# Calculated band gaps for crystals that contain magnesium

Below are the band gaps of 10 crystals that contain magnesium. We calculated them with HSE06, using VASP. The calculations used structures already relaxed with a different method, r2SCAN. Mean atomic mass comes from the chemical formula alone. No calculation was needed for it.

```
crystal               mean atomic mass (u)  band gap (eV)
MgSnSe3 (R-3)                         76.0           0.91
MgHg4S5 (I-4)                         98.7           1.16
Mg5Cd6HgTe6S6 (P31m)                  81.4           1.28
Cs2Mg2SbP (P4mm)                      77.9           1.60
MgZnCd2O4 (R3m)                       47.3           1.74
MgCd4Se5 (I-4m2)                      86.9           1.85
MgBeC4 (Cmmm)                         13.6           3.29
MgZn2O3 (P-3m1)                       33.8           3.70
CaMgSn2O6 (R3)                        39.8           4.47
Mg2GeSnO6 (R3)                        33.6           5.05
```

Compare the mean atomic mass with the band gap. In most cases the crystal whose mean atomic mass is higher has the smaller band gap. MgCd4Se5 and MgSnSe3 break the pattern. With 86.9 u against 76.0 u, MgCd4Se5 has the higher mean atomic mass. Its band gap of 1.85 eV is larger than the 0.91 eV of MgSnSe3.